Density, formation energy and volume per atom for crystals that contain tin

Calculated values of density, formation energy and volume per atom for 20 crystals that contain tin follow. Method: PET-MAD-S 1.6. Program: UPET 0.3.1. The formula, not the calculation, gives the mean atomic mass.

| crystal | structure | density (g/cm³) | formation energy (eV/atom) | mean atomic mass (u) | volume per atom (Å³) |
|---|---|---|---|---|---|
| BeSn2Pb2Te5 | P4mm | 7.1 | −0.0417 | 130 | 30.52 |
| HgSnPbSe3 | P3m1 | 7.9 | −0.4035 | 127 | 26.83 |
| Ag6SnSb | Pmm2 | 9.6 | 0.0374 | 111 | 19.18 |
| Sn4Te2SeS | P2/m | 6.0 | −0.3323 | 105 | 29.17 |
| Ge2Sn2Te3S | Pmmm | 6.0 | −0.1362 | 100 | 27.75 |
| CuAg2Sn | Pmmn | 9.6 | 0.0848 | 99 | 17.29 |
| Cu2HgSnSe4 | I-4 | 6.4 | −0.3255 | 95 | 24.74 |
| Cs2GeSnBr6 | P4/mmm | 4.2 | −1.4064 | 94 | 36.86 |
| CdCu2SnSe4 | I-4 | 5.7 | −0.4477 | 84 | 24.59 |
| Sn3SeS2 | P-3m1 | 5.4 | −0.4191 | 83 | 25.60 |
| NaSn2As2 | R-3m | 5.3 | −0.2988 | 82 | 25.62 |
| SnP | rock salt | 5.8 | 0.0047 | 75 | 21.37 |
| Cs2GeSnCl6 | P4/mmm | 3.5 | −1.5784 | 67 | 32.05 |
| Si8GeSn6C | Cm | 4.5 | 0.3056 | 64 | 23.76 |
| Si10GeSn5 | P2 | 4.0 | 0.1329 | 59 | 24.49 |
| Si2Sn | I4/mmm | 4.8 | 0.5972 | 58 | 19.99 |
| Si4Ge4SnC | Cm | 4.5 | 0.2021 | 53 | 19.78 |
| Sn2CN4 | Pm | 5.7 | 0.6657 | 44 | 12.75 |
| Si7Sn | Cmm2 | 2.8 | 0.1788 | 39 | 23.02 |
| Si11Sn | P3m1 | 2.8 | 0.0751 | 36 | 21.27 |

Averaged over the 6 crystals that contain silicon, the density is 3.9 g/cm³. Over the others it is 6.3 g/cm³. The mean atomic mass mostly follows the density, being higher in crystals whose density is higher. The tendency fails for Sn2CN4 compared with Cs2GeSnBr6: density 5.7 g/cm³ against 4.2 g/cm³, yet mean atomic mass 44 u against 94 u, so its mean atomic mass is lower despite its higher density. More room per atom makes Cs2GeSnBr6 the less dense crystal: 36.86 Å³, compared with 12.75 Å³ for Sn2CN4. This more than offsets its heavier atoms. Another exception concerns Si4Ge4SnC, whose density of 4.5 g/cm³ is higher than the 3.5 g/cm³ of Cs2GeSnCl6, but whose mean atomic mass of 53 u is lower than the 67 u of Cs2GeSnCl6. The lower density of Cs2GeSnCl6 follows from its volume per atom, 32.05 Å³ against 19.78 Å³ for Si4Ge4SnC, which outweighs its heavier atoms.